# Computed values of density of states near the Fermi level and work function for films with (10-10) faces

Calculations with PBE in CP2K give the density of states near the Fermi level and work function listed below for 17 films with (10-10) faces. The geometries used here come from a relaxation carried out beforehand with PBEsol.

```
crystal          crystal structure                     film  DOS within 0.2 eV of the Fermi level (states/eV per atom)  work function (eV)
CaLi2(10-10)                     –  11 Å, Ca at the surface                                                       0.72               2.809
Ti2NbAl3(10-10)              P-3m1                   15.6 Å                                                       0.78               4.000
AlIr2Si2(10-10)              P-3m1                    7.1 Å                                                       0.35               4.889
PtTeSe(10-10)                P-3m1                   17.0 Å                                                       0.42               5.067
HfN(10-10)               NiAs type                   10.8 Å                                                       0.37               3.704
TaCu(10-10)                   R-3m                    5.6 Å                                                       0.88               4.471
ZrTa2C3(10-10)               P-3m1                    5.5 Å                                                       0.53               4.644
ScHfSi(10-10)             P6_3/mmc                   12.1 Å                                                       1.01               3.402
CuAu2Sn3(10-10)              P-3m1                   11.1 Å                                                       0.45               4.313
NiRu(10-10)                   R-3m                    3.7 Å                                                       2.02               4.681
TiNbC2(10-10)                 R-3m                    4.5 Å                                                       0.70               4.149
HfTaC2(10-10)                 R-3m                    5.5 Å                                                       0.55               4.182
TiSi(10-10)              NiAs type                   11.8 Å                                                       0.55               4.355
Zr2TiN3(10-10)                   –   8 Å, Ti at the surface                                                       0.36               2.991
Hf2TiN3(10-10)               P-3m1                   10.8 Å                                                       0.37               3.986
Pd2Ge(10-10)                 P-62m                   17.4 Å                                                       0.27               4.451
HfNbC2(10-10)                 R-3m                    3.7 Å                                                       0.30               3.255
```

Knowing the density of states near the Fermi level of a crystal in this table gives no clear indication of its work function.